**The formation energy, volume per atom and minimum optical phonon frequency of crystals of space group Pm that contain sulfur**

We look at the formation energy, volume per atom and minimum optical phonon frequency of 8 crystals of space group Pm that contain sulfur. The numbers are calculated, not measured. The method is PET-MAD-S 1.6+D3(BJ), and the program is UPET 0.3.1.

| crystal | formation energy (eV/atom) | volume per atom (Å³) | min. optical phonon at Γ (cm⁻¹) |
|---|---|---|---|
| Bi2Sb2Te3S3 | −0.28 | 29.556 | −52.89 |
| In8Te3Se3S2 | −0.60 | 30.766 | 16.94 |
| Ga4Tl4Se7S | −0.48 | 27.027 | 17.77 |
| Hf4TeSe6S | −1.52 | 25.487 | 19.06 |
| ZrHf3Se2S6 | −1.81 | 23.155 | 22.02 |
| In4Te2SeS | −0.56 | 31.183 | 36.74 |
| ZrPtSe2S2 | −1.02 | 22.167 | 41.24 |
| ZrHfSeS3 | −1.81 | 23.293 | 66.23 |

The volume per atom and the formation energy tend to go together. A larger volume per atom mostly comes with a higher formation energy. An exception appears with In8Te3Se3S2 and Ga4Tl4Se7S. Of the two, In8Te3Se3S2 has the larger volume per atom: 30.766 Å³ versus 27.027 Å³. Its formation energy, however, is lower: −0.60 eV/atom versus −0.48 eV/atom.

The largest volume per atom in the table is that of In4Te2SeS. The smallest is that of ZrPtSe2S2. Among the crystals that contain zirconium, 3 in all, the mean volume per atom is 22.872 Å³. Among the remaining ones it is 28.804 Å³. A phonon frequency below zero appears in this table. This sign denotes an imaginary frequency. So the structure is not stable in this form.